For 18 films with (001) faces that contain silicon, the mean nearest-neighbour distance and surface energy were calculated at the MACE-MPA-0 level using MACE. The results are collected in the following table.

```
crystal        crystal structure    film  mean nearest-neighbour distance (Å)  surface energy (J/m²)
TiNiSi(001)               P4/nmm  12.4 Å                                2.428                  1.961
NbSi2(001)                I4/mmm   8.2 Å                                2.584                  1.855
VW2Si6(001)                 Immm  14.3 Å                                2.531                  2.550
TiCr2Si6(001)               C222  19.0 Å                                2.468                  1.925
SiGeN2O(001)                P2_1   9.6 Å                                1.709                  1.411
TiSi2(001)                  Fddd  10.6 Å                                2.537                  1.757
CoRuSiGe(001)               P2_1   9.4 Å                                2.335                  1.779
FePdSi2(001)                P2_1   9.3 Å                                2.350                  1.492
CoNi2Si6(001)               Immm  22.7 Å                                2.318                  1.328
LiAlSi(001)               P4/nmm  13.2 Å                                2.612                  0.449
BaSi(001)                   Cmcm   8.3 Å                                2.856                  0.467
NiPdSi2(001)              P2_1/m  11.9 Å                                2.323                  1.560
RuSi(001)                  P2_13   9.5 Å                                2.441                  2.046
NiSi(001)                   Pnma  10.9 Å                                2.286                  1.891
CrFeSi2(001)                P2_1   4.5 Å                                2.297                  1.945
CoNiSiGe(001)             P2_1/m   5.8 Å                                2.298                  1.379
Ta2CrSi6(001)               C222  12.9 Å                                2.530                  1.930
NiRuSi2(001)                P2_1   9.1 Å                                2.371                  1.609
```

The largest mean nearest-neighbour distance in the table belongs to BaSi(001), with 2.856 Å. The smallest belongs to SiGeN2O(001), with 1.709 Å. No clear trend connects the surface energy with the mean nearest-neighbour distance for these crystals.